**Table of volume per atom and formation energy for crystals of three elements**

The table lists volume per atom and formation energy for 16 crystals of three elements, calculated with PBEsol in the unnamed code. Mean atomic mass is listed for reference. It is determined by the formula and not by the calculations.

```
crystal   structure  mean atomic mass (u)  volume per atom (Å³)  formation energy (eV/atom)
Lu2Si2O7     P2_1/m                    47                 12.23                      -3.247
Sc4In2O9         Cm                    37                 11.40                      -2.884
TaCuO3         R-3c                    58                 10.92                      -2.056
ScAlN2         C2/m                    25                  9.82                      -1.601
GaFeO3          R32                    35                  9.94                      -1.492
YPt2Si2      I4/mmm                   107                 16.79                      -1.087
Nb4CN3         Fmm2                    53                 10.79                      -1.084
MgMoN2     P6_3/mmc                    37                  9.56                      -1.042
VCoSi          Pnma                    46                 11.67                      -0.666
YMnSi        P4/nmm                    57                 17.73                      -0.618
V2Ni2N       P4/mmm                    47                 10.75                      -0.459
ZnSnS2        P-4m2                    62                 25.02                      -0.396
ZnPt2Se3      P-3m1                   115                 19.12                      -0.388
CuPd2Sn        Pmmm                    99                 15.10                      -0.368
NbWMo2       P4/mmm                   117                 15.87                      -0.099
Sn4C3O         R-3m                    66                 13.91                       0.650
```

Volume per atom ranges from 9.56 Å³ for MgMoN2 to 25.02 Å³ for ZnSnS2. The data show a tendency for a larger volume per atom to go with a higher mean atomic mass. ZnSnS2 and NbWMo2 deviate from this tendency. ZnSnS2 has the larger volume per atom of the two (25.02 Å³ against 15.87 Å³), yet its mean atomic mass is lower than that of NbWMo2 (62 u against 117 u). The 3 crystals that contain tin have a mean volume per atom of 18.01 Å³. The others have a mean of 12.81 Å³.